The values of density of states near the Fermi level and distance to the site's neighbours shown here for 11 point defects in crystals that contain aluminium were obtained from calculations with r2SCAN, run in the unnamed plane-wave code.

\begin{tabular}{lrrrr}
\hline
crystal & crystal structure & defect & DOS within 0.4 eV of the Fermi level (states/eV per atom) & mean distance to neighbours (Å) \\
\hline
Al5Mo & P6\_322 & In-doped, cell of 36 atoms & 0.18 & 2.84 \\
Ti2Al2NiCu2Ir & P-4m2 & Cd-doped, cell of 32 atoms & 0.52 & 2.67 \\
La2Al7Cu & P4mm & 25\% Ba & 0.30 & 3.48 \\
TiAlCu2 & Heusler & Sn-doped, cell of 32 atoms & 0.44 & 2.69 \\
AlCu & C2/m & 20\% Sn & 0.23 & 2.81 \\
Al3Ir & P6\_3/mmc & 16.7\% Ga & 0.21 & 2.76 \\
CaAl2 & cubic Laves & Cd-doped, cell of 48 atoms & 0.47 & 2.87 \\
AlIn2AsN2 & Pm & 12.5\% Se & 0.11 & 2.55 \\
AlPt2 & Pnma & 6.25\% Pd & 0.34 & 2.80 \\
Zr5Al2C3 & R-3m & B-doped, cell of 30 atoms & 0.32 & 2.37 \\
Ba3Al3Ga2 & P6\_3/mmc & In-doped, cell of 32 atoms & 0.40 & 2.86 \\
\hline
\end{tabular}

Among these crystals, Cd-doped Ti2Al2NiCu2Ir has the highest density of states near the Fermi level, 0.52 states/eV per atom, and AlIn2AsN2 with 12.5% Se has the lowest, 0.11 states/eV per atom. Within this set, there is no evident tendency linking density of states near the Fermi level with distance to the site's neighbours.